## Table of shear modulus, transverse speed of sound, volume per atom and longitudinal speed of sound for crystals that contain niobium

This memo reports shear modulus, transverse speed of sound, volume per atom and longitudinal speed of sound for 12 crystals that contain niobium. All values come from PET-OMat-S calculations in UPET.

| crystal | structure | shear modulus (GPa) | transverse speed of sound (km/s) | volume per atom (Å³) | longitudinal speed of sound (km/s) |
|---|---|---|---|---|---|
| TaNb | Cmmm | 22.4 | 1.3 | 18.294 | 4.1 |
| Ti6NbCu4Mo | Pmmm | 36.4 | 2.4 | 15.325 | 5.1 |
| NaNbO3 | R-3 | 36.6 | 3.0 | 13.527 | 5.5 |
| TaNbV2Se8 | P-1 | 44.1 | 2.6 | 21.388 | 4.1 |
| HfTa6NbSi8 | Amm2 | 59.1 | 2.4 | 16.321 | 4.9 |
| TaNbP8 | P4/mmm | 60.7 | 3.5 | 17.006 | 6.1 |
| TaNbP2 | P4/mmm | 73.1 | 2.9 | 16.328 | 5.7 |
| TaNb2VO8 | Cmm2 | 77.0 | 3.5 | 12.114 | 6.7 |
| Ta2NbGe6 | C222 | 92.2 | 3.0 | 16.462 | 5.2 |
| Ta3Nb3As5P | Cm | 93.8 | 3.1 | 17.463 | 5.5 |
| TaNbP2 | Pc | 111.7 | 3.6 | 16.048 | 6.3 |
| HfNbN2 | Pmmn | 156.6 | 3.8 | 11.277 | 6.7 |

Crystals with a higher longitudinal speed of sound mostly have a smaller volume per atom. Compare TaNbP8 and Ti6NbCu4Mo. The longitudinal speed of sound of TaNbP8 is higher, 6.1 km/s against 5.1 km/s, yet its volume per atom of 17.006 Å³ is larger than the 15.325 Å³ of Ti6NbCu4Mo. The 9 crystals that contain tantalum have a mean volume per atom of 16.825 Å³, the others 13.376 Å³.